The electron affinity and minimum direct gap of 8 sheets that contain sulfur were calculated with PBE in SIESTA and are tabulated below. Structural relaxation preceded the calculations and was done with PBE+D3(BJ).

| crystal | form | electron affinity (eV) | minimum direct gap (eV) |
|---|---|---|---|
| Re2WMo2S10 | single layer | 4.29 | 0.56 |
| MnS2 | single layer | 5.02 | 0.79 |
| PtS2 | 3 layers | 4.91 | 1.12 |
| HfSn2S6 | single layer | 5.85 | 1.14 |
| PtSnS4 | single layer | 4.88 | 1.74 |
| MoS2 | 2 layers | 4.12 | 1.76 |
| W2MoSe2S4 | single layer | 3.78 | 1.78 |
| WMoS4 | single layer | 4.08 | 1.82 |

Re2WMo2S10 has the smallest minimum direct gap (0.56 eV), and WMoS4 the largest (1.82 eV). A larger electron affinity tends to go with a smaller minimum direct gap. HfSn2S6 departs from this: its electron affinity is larger than that of Re2WMo2S10 (5.85 eV against 4.29 eV), yet its minimum direct gap is larger (1.14 eV against 0.56 eV). The electron affinity of PtS2 (4.91 eV) is close to that of PtSnS4 (4.88 eV), while the minimum direct gap is 1.12 eV and 1.74 eV respectively.